### Results for crystals that contain gold: mean nearest-neighbour distance, formation energy, minimum optical phonon frequency and maximum zone-centre phonon frequency without LO shift

The table lists the mean nearest-neighbour distance, formation energy, minimum optical phonon frequency and maximum zone-centre phonon frequency without LO shift of 9 crystals that contain gold, calculated with SevenNet-0 in SevenNet 0.13.0.

| crystal | structure | mean nearest-neighbour distance (Å) | formation energy (eV/atom) | min. optical phonon at Γ (cm⁻¹) | max. phonon at Γ, no LO shift (cm⁻¹) |
|---|---|---|---|---|---|
| FeAuSe2 | Amm2 | 2.45 | 0.0853 | -67.28 | 296.60 |
| Ag2Au2SeS | Amm2 | 2.48 | 0.0179 | 26.40 | 255.98 |
| InAuS | Cmme | 2.47 | -0.1136 | -36.74 | 335.18 |
| InAuBi | P4/nmm | 2.96 | -0.1431 | 34.74 | 106.83 |
| InAuSn | P4/nmm | 2.92 | -0.2153 | 28.16 | 110.62 |
| ZrAu7Pt | Imm2 | 2.83 | -0.2718 | 41.22 | 155.94 |
| AlAuPd6 | P4/mmm | 2.75 | -0.3602 | 73.58 | 189.23 |
| BaIn2AuGe | I4mm | 2.91 | -0.4995 | 32.17 | 132.15 |
| YAuAs2 | P4/nmm | 2.86 | -0.7424 | -79.07 | 146.68 |

In most cases, the maximum zone-centre phonon frequency without LO shift is lower where the mean nearest-neighbour distance is larger. The trend does not hold for InAuS and FeAuSe2. Although the mean nearest-neighbour distance of InAuS is larger (2.47 Å versus 2.45 Å), its maximum zone-centre phonon frequency without LO shift, 335.18 cm⁻¹, is higher than that of FeAuSe2, 296.60 cm⁻¹.

Any negative phonon frequency in the table corresponds to an imaginary mode and marks the structure as unstable in this form.